**Calculated band gap on the k-point mesh and maximum atomic spin moment for crystals that contain strontium**

None of the numbers in this table were measured. They are the band gap on the k-point mesh and maximum atomic spin moment of 8 crystals that contain strontium, computed with r2SCAN in VASP 6.6.1. These calculations start from structures that had already been relaxed, using PBE+U rather than the method applied here. Zero stands for any gap under 0.1 eV. Unlike the other columns, the mean atomic mass requires no calculation of the crystal. The formula alone fixes it.

| crystal | structure | mean atomic mass (u) | gap on the k-point mesh (eV) | max. spin moment of an atom (μB) |
|---|---|---|---|---|
| SrMnCuF7 | C2 | 33.9 | 1.04 | 3.75 |
| Na3Sr2VO6 | Fddd | 32.6 | 2.20 | 0.00 |
| Sr2Ca2Mn2O7 | P2_1/c | 36.7 | 1.31 | 3.65 |
| SrCoAgF6 | Cc | 40.9 | 0.33 | 3.21 |
| Sr4ZrCr3O12 | Cmmm | 39.5 | 0.00 | 2.08 |
| BaSr2Mn6O12 | P3 | 39.7 | 0.14 | 3.86 |
| Sr3Ti4Cr2O15 | C2 | 33.3 | 0.45 | 2.12 |
| Sr2ScVO6 | P2_1/c | 36.7 | 1.60 | 0.00 |

- The largest band gap on the k-point mesh belongs to Na3Sr2VO6 (2.20 eV), while Sr4ZrCr3O12 has the smallest (0.00 eV).
- As a rule of thumb, the band gap on the k-point mesh runs against the mean atomic mass here. A crystal whose mean atomic mass is higher mostly has a band gap on the k-point mesh that is smaller.
- One exception is Sr2ScVO6. Its mean atomic mass of 36.7 u is higher than the 33.3 u of Sr3Ti4Cr2O15, but its band gap on the k-point mesh, at 1.60 eV, is larger than that of Sr3Ti4Cr2O15, at 0.45 eV.